### Bulk modulus, lattice parameter c, formation energy and density of crystals of space group P31m

We calculated the bulk modulus, lattice parameter c, formation energy and density for 12 crystals of space group P31m, using PBE in the unnamed plane-wave code, and collected the results in the table that follows.

```
crystal,bulk modulus (GPa),c (Å),formation energy (eV/atom),density (g/cm³)
Cd6TeSe2S3,46.08,7.087,-0.59,5.1
Al5GaN6,189.78,5.063,-1.22,3.7
NaLi2Cu3Cl6,31.83,6.381,-1.12,2.8
Zn3Hg3TeSe3S2,48.04,6.948,-0.40,6.4
In6Sb3As2P,42.31,7.407,-0.14,5.3
In6Sb3AsP2,43.53,7.368,-0.13,5.2
Si2GePb3C6,127.71,5.740,0.90,7.7
In6As3P2N,58.67,6.856,-0.11,5.3
Ga5InAs3P3,64.97,6.620,-0.33,4.7
Mg2Zn3CdO6,116.35,5.315,-1.75,4.9
MgZn2Si3N6,159.32,5.293,-0.56,4.1
Al6Sb3As2P,57.78,6.905,-0.30,3.7
```

Al5GaN6 comes out with the highest bulk modulus in the table, 189.78 GPa, while NaLi2Cu3Cl6 has the lowest, 31.83 GPa. On the whole, the higher the bulk modulus, the smaller the lattice parameter c, as a rule rather than without fail. Compare Zn3Hg3TeSe3S2 with NaLi2Cu3Cl6. The bulk modulus is higher for Zn3Hg3TeSe3S2 (48.04 GPa against 31.83 GPa), but the lattice parameter c of Zn3Hg3TeSe3S2 is larger (6.948 Å against 6.381 Å). Of the crystals here, 3 contain nitrogen. Their mean bulk modulus is 135.92 GPa, against 64.29 GPa for the others.